**Elastic constant C12, minimum direct gap and transverse speed of sound of crystals of three elements**

The table covers 11 crystals of three elements. Its columns give the elastic constant C12, minimum direct gap and transverse speed of sound, as calculated with PBEsol in CP2K.

```
crystal          structure  C12 (GPa)  minimum direct gap (eV)  transverse speed of sound (km/s)
CsSrBr3   cubic perovskite          5                     4.26                               1.6
KHBr2               I4/mcm         14                     4.39                               1.6
SrAg2S2           I4_1/amd         13                     1.93                               1.8
CsCaBr3   cubic perovskite          9                     4.52                               1.8
LiInSe2           I4_1/amd         23                     0.91                               2.3
LiInS2            I4_1/amd         28                     1.48                               3.0
Al4SbAs3             I-42m         47                     1.03                               3.1
Al2AsP                 R3m         48                     2.01                               3.7
GaAlP2                 R3m         52                     1.70                               3.9
Sc3AlO6                 R3        165                     4.49                               4.8
SrSiO3    cubic perovskite        150                     3.22                               5.4
```

The elastic constant C12 of Sc3AlO6 is 165 GPa. This is the highest value in the table. The elastic constant C12 of CsSrBr3 is the lowest, at 5 GPa. The table shows a tendency. The higher the transverse speed of sound, the higher the elastic constant C12, in most cases. Compare CsCaBr3 and KHBr2. The transverse speed of sound is 1.8 km/s for CsCaBr3 and 1.6 km/s for KHBr2. The elastic constant C12 is 9 GPa for CsCaBr3 and 14 GPa for KHBr2. So CsCaBr3 has the higher transverse speed of sound but the lower elastic constant C12. The 3 crystals that contain bromine have a mean elastic constant C12 of 9 GPa. The others have a mean of 66 GPa.